Mean nearest-neighbour distance and lattice parameter b for a set of crystals of space group Pm that contain sulfur

Each row is one of 13 crystals of space group Pm that contain sulfur. The columns give the mean nearest-neighbour distance and lattice parameter b. These were calculated in VASP 6.6.1 with PBE+D3(BJ).

```
crystal      mean nearest-neighbour distance (Å)   b (Å)
Sb8Te5S7                                  2.6494  4.0008
Sb4Se3S3                                  2.6111  3.9145
Pt3SnSe7S                                 2.5177  3.7688
TaSnSe2S2                                 2.5315  3.5878
HfTaSe2S2                                 2.5255  3.5007
HfWSe2S2                                  2.4937  3.3490
NbW3Te4SeS3                               2.5373  3.3339
WMo3Te4S4                                 2.5220  3.3073
Ti4TeS7                                   2.4241  3.2931
TaNbW2Se4S4                               2.4652  3.2924
ReWTe2S2                                  2.4952  3.2494
NbVW2SeS7                                 2.4006  3.2007
Re4Te2Se3S3                               2.4686  3.1373
```

The lattice parameter b and the mean nearest-neighbour distance tend to rise together. A larger lattice parameter b mostly goes with a larger mean nearest-neighbour distance. One exception is Pt3SnSe7S. It has a larger lattice parameter b than NbW3Te4SeS3 (3.7688 Å against 3.3339 Å), but a smaller mean nearest-neighbour distance (2.5177 Å against 2.5373 Å). The mean nearest-neighbour distance is largest for Sb8Te5S7 (2.6494 Å) and smallest for NbVW2SeS7 (2.4006 Å).